We calculated the density of states near the Fermi level and Fermi velocity for 12 crystals of three elements, using LDA in FLEUR MaX-R8.1, and collected the results in the table that follows. The geometries used here come from an earlier relaxation with PBEsol. We didn't calculate the mean atomic mass. You can read it off the chemical formula.

```
crystal     structure  DOS within 0.2 eV of the Fermi level (states/eV per atom)  mean Fermi velocity (×10⁵ m/s)  mean atomic mass (u)
LuHgSn   half-Heusler                                                      0.612                             6.0                164.76
MnCoPb   half-Heusler                                                      1.009                             2.6                107.02
ZnNiTe2         P-3m1                                                      0.581                             6.1                 94.82
TiRu2Mo        P4/mmm                                                      0.753                             4.4                 86.49
Ni2OsSi       Heusler                                                      1.073                             2.0                 83.93
CaZn2Ag       Heusler                                                      0.507                             6.4                 69.68
TaVN2           P-3m1                                                      0.420                             2.9                 64.98
AlCuRh           Pmmm                                                      0.378                             7.1                 64.48
Ga2AsP           R-3m                                                      0.460                             8.4                 61.34
Ti2GaCu        I4/mmm                                                      1.092                             3.2                 57.25
ZrNbN2         P4/mmm                                                      0.442                             8.2                 53.04
AlMoN2          P-3m1                                                      0.278                             6.5                 37.74
```

On the whole, the higher the Fermi velocity, the lower the density of states near the Fermi level, as a rule rather than without fail. An exception is ZnNiTe2: its Fermi velocity is higher than that of TaVN2 (6.1 ×10⁵ m/s against 2.9 ×10⁵ m/s), yet its density of states near the Fermi level is higher (0.581 states/eV per atom against 0.420 states/eV per atom). Ga2AsP comes out with the highest Fermi velocity in the table, 8.4 ×10⁵ m/s, while Ni2OsSi has the lowest, 2.0 ×10⁵ m/s.